Young's modulus and volume per atom for a set of crystals of space group P6_3/mmc

For 7 crystals of space group P6_3/mmc, the Young's modulus and volume per atom given here were calculated with r2SCAN+D3(BJ), using the unnamed code.

```
crystal  Young's modulus (GPa)  volume per atom (Å³)
NbTe2                     52.2                  27.2
NbSe2                     58.9                  22.3
TaSe2                     68.0                  22.3
WSe2                      94.8                  20.5
MoSe2                     87.8                  20.5
MoS2                     100.6                  17.9
Cu3Sn                    137.4                  13.7
```

Taken as a whole, the data suggest that a larger volume per atom is usually accompanied by a lower Young's modulus. At the upper end of the Young's modulus values stands Cu3Sn, with 137.4 GPa. At the lower end stands NbTe2, with 52.2 GPa.